**Defect formation energy and maximum gap near the Fermi level of point defects in crystals that contain rubidium**

Listed here are 9 point defects in crystals that contain rubidium and their defect formation energy and maximum gap near the Fermi level, each value calculated by VASP 6.6.1 with PBEsol.

<table>
<tr><th>crystal</th><th>crystal structure</th><th>defect</th><th>defect formation energy (eV)</th><th>max. gap near the Fermi level (eV)</th></tr>
<tr><td>RbKMg2F6</td><td>P4/mmm</td><td>F vacancy (site 1 of 3), cell of 29 atoms</td><td>6.78</td><td>5.0</td></tr>
<tr><td>RbLaS2</td><td>R-3m</td><td>La vacancy, cell of 27 atoms</td><td>10.25</td><td>2.6</td></tr>
<tr><td>Rb4TiSe4</td><td>P-43m</td><td>Rb interstitial, cell of 37 atoms</td><td>0.89</td><td>2.2</td></tr>
<tr><td>Rb2CdCl4</td><td>I4/mmm</td><td>Cd interstitial, cell of 36 atoms</td><td>1.33</td><td>1.6</td></tr>
<tr><td>Rb4GeS4</td><td>P-43m</td><td>S vacancy, cell of 35 atoms</td><td>1.83</td><td>1.4</td></tr>
<tr><td>Rb2MnTe2</td><td>Ibam</td><td>H interstitial, cell of 31 atoms</td><td>0.55</td><td>0.8</td></tr>
<tr><td>RbAu</td><td>CsCl type</td><td>Rb interstitial, cell of 33 atoms</td><td>0.06</td><td>0.4</td></tr>
<tr><td>RbMg4ScAs4</td><td>P2/m</td><td>Sc interstitial, cell of 31 atoms</td><td>0.78</td><td>0.3</td></tr>
<tr><td>Rb3Cr2Cl9</td><td>P6_3/mmc</td><td>Cr interstitial, cell of 29 atoms</td><td>1.00</td><td>0.2</td></tr>
</table>

The defect formation energy of the La vacancy in RbLaS2, 10.25 eV, is the highest in the table. That of the Rb interstitial in RbAu, 0.06 eV, is the lowest. A higher defect formation energy generally goes with a larger maximum gap near the Fermi level here, though not in every case. Compare the Cr interstitial in Rb3Cr2Cl9 and the H interstitial in Rb2MnTe2. The Cr interstitial in Rb3Cr2Cl9 has a higher defect formation energy (1.00 eV vs 0.55 eV), but its maximum gap near the Fermi level is smaller: 0.2 eV vs 0.8 eV. The S vacancy in Rb4GeS4 is another exception: its defect formation energy is higher than that of the Rb interstitial in Rb4TiSe4 (1.83 eV against 0.89 eV), yet its maximum gap near the Fermi level is smaller (1.4 eV against 2.2 eV). All defects are neutral, with energies referred to atoms exchanged with the pure elements.